## Crystals that contain aluminium, calculated formation energy, mean nearest-neighbour distance and maximum zone-centre phonon frequency without LO shift

The table below gives the formation energy, mean nearest-neighbour distance and maximum zone-centre phonon frequency without LO shift of 10 crystals that contain aluminium, which I calculated with PBEsol in SIESTA 5.4.2.

<table>
<tr><th>crystal</th><th>formation energy (eV/atom)</th><th>mean nearest-neighbour distance (Å)</th><th>max. phonon at Γ, no LO shift (cm⁻¹)</th></tr>
<tr><td>Ba2AlSbO6 (P4/mmm)</td><td>-2.5300</td><td>2.1491</td><td>667</td></tr>
<tr><td>TaAlN (P4/nmm)</td><td>-0.8394</td><td>2.3062</td><td>637</td></tr>
<tr><td>Al2PN (P-4m2)</td><td>-0.8046</td><td>2.0678</td><td>534</td></tr>
<tr><td>Li2TiAl (Heusler)</td><td>0.0856</td><td>2.6690</td><td>476</td></tr>
<tr><td>Al2Ru (I4/mmm)</td><td>-0.6767</td><td>2.5930</td><td>455</td></tr>
<tr><td>AlCo (CsCl type)</td><td>-0.6075</td><td>2.4509</td><td>340</td></tr>
<tr><td>MgAl2 (CdI2 type)</td><td>0.0215</td><td>2.8716</td><td>290</td></tr>
<tr><td>Al5In (C2/m)</td><td>0.1024</td><td>2.8647</td><td>290</td></tr>
<tr><td>Al2Ga (CdI2 type)</td><td>0.0073</td><td>2.8440</td><td>277</td></tr>
<tr><td>HfAlPd (half-Heusler)</td><td>-0.4719</td><td>2.6604</td><td>252</td></tr>
</table>

At the top end of mean nearest-neighbour distance is MgAl2 with 2.8716 Å. At the bottom end is Al2PN with 2.0678 Å. Crystals with a higher formation energy mostly have a larger mean nearest-neighbour distance as well. The tendency does not hold for Al2PN and Ba2AlSbO6. Although Al2PN has the higher formation energy, -0.8046 eV/atom compared with -2.5300 eV/atom, its mean nearest-neighbour distance of 2.0678 Å is smaller than the 2.1491 Å of Ba2AlSbO6.